**Crystals of four elements compared by minimum optical phonon frequency, density of states near the Fermi level, bulk modulus and maximum zone-centre phonon frequency without LO shift**

The table below lists the minimum optical phonon frequency, density of states near the Fermi level, bulk modulus and maximum zone-centre phonon frequency without LO shift of 6 crystals of four elements, as calculated with PBEsol in VASP 6.6.1.

| crystal | structure | min. optical phonon at Γ (cm⁻¹) | DOS within 0.2 eV of the Fermi level (states/eV per atom) | bulk modulus (GPa) | max. phonon at Γ, no LO shift (cm⁻¹) |
|---|---|---|---|---|---|
| Al2InAuP4 | Pmm2 | 52.82 | 0.358 | 82.39 | 424 |
| GaSb2AsP2 | Imm2 | 48.12 | 0.288 | 59.28 | 231 |
| LiGaInPt | F-43m | 115.83 | 0.230 | 105.90 | 321 |
| Nb4AlSiN2 | P-6m2 | 85.54 | 0.376 | 214.62 | 601 |
| LiCdPdSn | F-43m | 121.88 | 0.252 | 86.40 | 312 |
| CdSiCS | P3m1 | 77.99 | 0.427 | 120.79 | 645 |

Of all the crystals listed, CdSiCS has the highest density of states near the Fermi level (0.427 states/eV per atom) and LiGaInPt the lowest (0.230 states/eV per atom). By and large, maximum zone-centre phonon frequency without LO shift and density of states near the Fermi level rise together in this table, with a higher maximum zone-centre phonon frequency without LO shift usually meaning a higher density of states near the Fermi level. The tendency has exceptions. One is LiGaInPt, which has a higher maximum zone-centre phonon frequency without LO shift than GaSb2AsP2 (321 cm⁻¹ against 231 cm⁻¹) but a density of states near the Fermi level of 0.230 states/eV per atom, lower than the 0.288 states/eV per atom of GaSb2AsP2.